Crystals that contain tin: minimum optical phonon frequency and density

For 11 crystals that contain tin, the minimum optical phonon frequency and density were calculated with PET-OMat-S in UPET 0.3.1. The values are given below.

| crystal | min. optical phonon at Γ (cm⁻¹) | density (g/cm³) |
|---|---|---|
| Co3Sn2SeS (R3m) | 96.25 | 7.65 |
| Mn3Cu3Sn2 (P4mm) | 94.43 | 8.43 |
| NiCu5Sn2 (Amm2) | 79.43 | 9.02 |
| Si14SnPb (P-42m) | 65.59 | 3.35 |
| Zn2GeSnAs4 (I-4) | 62.73 | 5.18 |
| ZnFeSn8 (C222) | 37.42 | 7.36 |
| Si3SnPbC3 (Cm) | 26.85 | 5.73 |
| Au3Pd3Sn2 (Pm) | 25.63 | 13.20 |
| ScFe5Sn2C2 (I4/mmm) | -58.49 | 7.76 |
| BaFe2SnO6 (P4/mmm) | -144.88 | 6.25 |
| CrSnO4 (Cmmm) | -192.51 | 5.77 |

The minimum optical phonon frequency does not follow the density in any clear way here.

Negative entries in the table of phonon frequencies denote imaginary frequencies. Where they occur, the structure is not stable in this form. Calculations of this kind do not show whether all of these crystals can be made. Some of them exist only on paper.